Values of mean nearest-neighbour distance and layer spacing calculated for sheets that contain indium

The 8 sheets that contain indium in the table were treated with MACE-MPA-0+D3(BJ) in MACE, and their mean nearest-neighbour distance and layer spacing are given as calculated.

\begin{tabular}{lrrr}
\hline
crystal & form & mean nearest-neighbour distance (Å) & layer spacing (Å) \\
\hline
GaInSe2 & 4 layers & 2.58 & 8.35 \\
InBiSe3 & 2 layers & 2.80 & 9.41 \\
InSbSe3 & 2 layers & 2.77 & 9.24 \\
In2SeS & 2 layers & 2.57 & 8.44 \\
GaInS2 & turned 180°, S over In & 2.45 & 8.05 \\
AlInS3 & 2 layers & 2.42 & 8.73 \\
InS & parallel, S over a hollow & 2.53 & 8.27 \\
In4Te2SeS & 2 layers & 2.67 & 8.80 \\
\hline
\end{tabular}

Ordered by mean nearest-neighbour distance, the crystals fall roughly into the same order of layer spacing. GaInSe2 is an exception: its mean nearest-neighbour distance is larger than that of AlInS3 (2.58 Å against 2.42 Å), yet its layer spacing is smaller (8.35 Å against 8.73 Å). At the top of the mean nearest-neighbour distance scale stands InBiSe3 with 2.80 Å, at the bottom AlInS3 with 2.42 Å.